## Table of density of states near the Fermi level and net spin moment per atom for crystals that contain oxygen

Here I have collected density of states near the Fermi level and net spin moment per atom for 8 crystals that contain oxygen. All values were calculated with PBE, using VASP. Before these calculations, all structures were relaxed with LDA.

| crystal | structure | DOS within 0.2 eV of the Fermi level (states/eV per atom) | net moment per atom (μB) |
|---|---|---|---|
| Zn3CuO4 | C2/m | 0.072 | 0.12 |
| SrCaVO4 | I4mm | 0.298 | 0.12 |
| Sr2HfFeO6 | Fm-3m | 0.341 | 0.20 |
| BaSrRu2O6 | Imm2 | 0.445 | 0.35 |
| Ba2GaFeO4F2 | I4/mmm | 0.401 | 0.43 |
| La2CoRuO6 | Fm-3m | 0.520 | 0.37 |
| Mn2SeO | I-4m2 | 0.713 | 1.58 |
| Cr2SeO | P-4m2 | 0.324 | 1.45 |

Among the 3 crystals that contain strontium, the mean net spin moment per atom is 0.22 μB, compared with 0.79 μB for the remaining ones. There is a tendency for net spin moment per atom and density of states near the Fermi level to go up together, with some exceptions. For Cr2SeO and BaSrRu2O6 the order is different: Cr2SeO has the larger net spin moment per atom (1.45 μB versus 0.35 μB), while its density of states near the Fermi level (0.324 states/eV per atom) is lower than that of BaSrRu2O6 (0.445 states/eV per atom). The calculations do not establish that each of these crystals can be made. Some of them are, for now, only on paper.